### Table of elastic constant C33 and band gap for crystals of three elements

The table below lists the elastic constant C33 and band gap of 7 crystals of three elements. All values were calculated with revPBE in GPAW.

| crystal | structure | C33 (GPa) | band gap (eV) |
|---|---|---|---|
| GaAlP2 | P3m1 | 165.09 | 1.520 |
| LiInTe2 | P-4m2 | 30.15 | 0.855 |
| Al2SbAs | P-4m2 | 86.08 | 0.741 |
| GaBP2 | P3m1 | 282.03 | 0.403 |
| Al2SbAs | P3m1 | 117.08 | 0.289 |
| InAlSb2 | P-4m2 | 62.34 | 0.265 |
| Mg4GeSn | P4/mmm | 82.24 | 0.000 |

Sorting the crystals by elastic constant C33 did not bring them into any recognisable order of band gap. Of all the crystals in the table, GaBP2 had the highest elastic constant C33 (282.03 GPa), and LiInTe2 had the lowest elastic constant C33 (30.15 GPa).